# Overview of bulk modulus, elastic constant C11 and elastic constant C33 in crystals of space group P4mm

For 8 crystals of space group P4mm, the table gives the bulk modulus, elastic constant C11 and elastic constant C33 calculated with PET-OMat-S in UPET.

```json
[
  {"crystal": "LaSmSb2Te2", "bulk modulus (GPa)": 53.61, "C11 (GPa)": 95, "C33 (GPa)": 90.8},
  {"crystal": "SrCaAl7Ge", "bulk modulus (GPa)": 55.34, "C11 (GPa)": 76, "C33 (GPa)": 104.1},
  {"crystal": "TiCoAg2", "bulk modulus (GPa)": 105.78, "C11 (GPa)": 158, "C33 (GPa)": 116.3},
  {"crystal": "Al2CuPt", "bulk modulus (GPa)": 125.83, "C11 (GPa)": 206, "C33 (GPa)": 165.7},
  {"crystal": "Au5Pd3", "bulk modulus (GPa)": 149.27, "C11 (GPa)": 179, "C33 (GPa)": 165.4},
  {"crystal": "Fe2CoNi2Pt5", "bulk modulus (GPa)": 151.56, "C11 (GPa)": 309, "C33 (GPa)": 225.2},
  {"crystal": "Al6Ni2PtRh3", "bulk modulus (GPa)": 176.61, "C11 (GPa)": 244, "C33 (GPa)": 214.1},
  {"crystal": "MnFe3Ni3Pd", "bulk modulus (GPa)": 178.39, "C11 (GPa)": 288, "C33 (GPa)": 284.6}
]
```

As a rule, a higher elastic constant C33 goes with a higher bulk modulus in this table, though not in every case. One exception is Al2CuPt: its elastic constant C33 is higher than that of Au5Pd3 (165.7 GPa against 165.4 GPa), yet its bulk modulus is lower (125.83 GPa against 149.27 GPa).

Bulk modulus ranges from 53.61 GPa for LaSmSb2Te2 to 178.39 GPa for MnFe3Ni3Pd. The 3 crystals that contain nickel have a mean bulk modulus of 168.85 GPa, the others one of 97.97 GPa.